## Results for point defects in crystals that contain silicon: density of states near the Fermi level and maximum shift of a host atom

This memo covers 7 point defects in crystals that contain silicon. For each one the table gives density of states near the Fermi level and maximum shift of a host atom, as calculated with PBEsol in the unnamed code.

```
crystal    crystal structure                                             defect  DOS within 0.4 eV of the Fermi level (states/eV per atom)  max. shift of a host atom (Å)
UOs2Si2               I4/mmm                       Os vacancy, cell of 29 atoms                                                       1.21                            0.3
Ti3PtSi4                  Pm                Ti-on-Pt antisite, cell of 32 atoms                                                       0.58                            0.1
ThOsSi3                 I4mm                Th-on-Os antisite, cell of 25 atoms                                                       0.53                            1.5
VSiC2                   P3m1          C vacancy (site 1 of 6), cell of 47 atoms                                                       0.39                            0.2
BaPtSi3                 I4mm  Pt-on-Si antisite (5-fold site), cell of 25 atoms                                                       0.32                            0.1
Si3Ge3SnC               Pmm2                        C vacancy, cell of 31 atoms                                                       0.26                            0.7
WMoSi2Ge2               Amm2                       Mo vacancy, cell of 35 atoms                                                       0.17                            0.2
```

We could not find any clear link between maximum shift of a host atom and density of states near the Fermi level in these results.